**Results: volume per atom and density of crystals of space group Cm**

This page collects the volume per atom and density of 13 crystals of space group Cm, as calculated with PET-MAD-S 1.6 in UPET. No calculation is needed for the mean atomic mass, which is fixed by the chemical formula.

<table>
<tr><th>crystal</th><th>volume per atom (Å³)</th><th>density (g/cm³)</th><th>mean atomic mass (u)</th></tr>
<tr><td>Al8SiGe2C3</td><td>15.99</td><td>3.2</td><td>30.37</td></tr>
<tr><td>GaBPN</td><td>12.07</td><td>4.3</td><td>31.38</td></tr>
<tr><td>Al3InN4</td><td>11.62</td><td>4.5</td><td>31.47</td></tr>
<tr><td>VCrH</td><td>8.90</td><td>6.5</td><td>34.65</td></tr>
<tr><td>ScGa3O6</td><td>11.14</td><td>5.2</td><td>35.01</td></tr>
<tr><td>Al2InN3</td><td>11.95</td><td>4.9</td><td>35.13</td></tr>
<tr><td>Mg2ZnSeS2</td><td>22.70</td><td>3.1</td><td>42.85</td></tr>
<tr><td>Si7Ge9</td><td>21.58</td><td>4.1</td><td>53.14</td></tr>
<tr><td>Si3Ge5</td><td>21.75</td><td>4.3</td><td>55.93</td></tr>
<tr><td>ZrTaNb4N6</td><td>11.15</td><td>9.0</td><td>60.65</td></tr>
<tr><td>K8Sb5P</td><td>38.24</td><td>3.0</td><td>68.04</td></tr>
<tr><td>TaNbCN</td><td>11.19</td><td>11.1</td><td>74.97</td></tr>
<tr><td>Si5GePb2</td><td>24.91</td><td>5.2</td><td>78.43</td></tr>
</table>

A larger volume per atom tends to go with a lower density, although not in every case. Comparing Si5GePb2 and Al8SiGe2C3 shows an exception. The volume per atom is larger for Si5GePb2 (24.91 Å³) than for Al8SiGe2C3 (15.99 Å³). The density, however, is higher for Si5GePb2 (5.2 g/cm³) than for Al8SiGe2C3 (3.2 g/cm³). Si5GePb2 is denser than Al8SiGe2C3 despite having more volume per atom. This is because its atoms are heavier on average: 78.43 u against 30.37 u. Averaged over the 5 entries that contain nitrogen, the volume per atom comes to 11.60 Å³, against 20.65 Å³ for the remaining crystals.